Calculations with LDA in CP2K 2026.2 gave the Debye temperature, volume per atom and density shown here. The set covers 11 crystals of space group R3m.

```
crystal    elastic Debye temperature (K)  volume per atom (Å³)  density (g/cm³)
ScSbTe2Se                          240.1                 27.40              6.1
Ge5Sn2C                            344.0                 21.38              5.9
Zn2TeS                             279.0                 22.89              5.3
CdTe                               164.8                 33.57              5.9
GeAs2Te3S                          243.3                 24.49              6.2
GaInAsN                            323.1                 18.40              6.2
Hg5Se2S3                           156.4                 26.09              8.0
BiSb7                              204.2                 30.46              7.2
Cd2TeS                             185.1                 28.76              5.5
Hg2TeS                             140.9                 29.19              8.0
Ge4Te3Se                           257.2                 25.08              6.2
```

The Debye temperature is highest for Ge5Sn2C and lowest for Hg2TeS. The two values are 344.0 K and 140.9 K. A higher Debye temperature usually goes with a smaller volume per atom in this table. BiSb7 goes against this. Its Debye temperature is higher than that of Hg5Se2S3 (204.2 K against 156.4 K). Yet its volume per atom is larger (30.46 Å³ against 26.09 Å³). One element changes down a group: Zn2TeS 279.0 K, Cd2TeS 185.1 K, Hg2TeS 140.9 K. The Debye temperature falls at each step.